Calculated formation energy, net spin moment per atom and mean nearest-neighbour distance of crystals of space group P2/m

Calculations with PBEsol in VASP gave the formation energy, net spin moment per atom and mean nearest-neighbour distance shown here. The table contains 11 crystals of space group P2/m. The mean atomic mass follows directly from the formula of each crystal.

```
crystal	mean atomic mass (u)	formation energy (eV/atom)	net moment per atom (μB)	mean nearest-neighbour distance (Å)
Mn3Co2Ni4Pt3	92	-0.05	1.27	2.551
FeNiPt2	126	-0.10	1.07	2.619
MnGaSe2Br	73	-0.31	0.96	2.541
Co2Ni4PdPt	82	0.03	0.85	2.533
CoCu	61	0.14	0.76	2.427
MnPdTe2Se2	96	-0.31	0.40	2.514
HfNb2VO8	45	-2.86	0.22	1.990
TiTa2VGe4	94	-0.10	0.08	2.535
HfTi2VO8	38	-3.04	0.08	1.952
HfV7N8	40	-1.28	0.03	2.009
VCuI2F	77	-0.78	0.00	2.406
```

As a rule, a larger mean nearest-neighbour distance comes with a larger net spin moment per atom. The trend is clear but not strict. TiTa2VGe4 and CoCu form an exception. The mean nearest-neighbour distance of TiTa2VGe4 is 2.535 Å, against 2.427 Å for CoCu. The net spin moment per atom of TiTa2VGe4 is 0.08 μB, which is smaller than the 0.76 μB of CoCu. Mn3Co2Ni4Pt3 has the largest net spin moment per atom, with 1.27 μB. VCuI2F has the smallest, with 0.00 μB. The mean nearest-neighbour distance is almost equal for CoCu (2.427 Å) and VCuI2F (2.406 Å). The net spin moment per atom is 0.76 μB for CoCu and 0.00 μB for VCuI2F.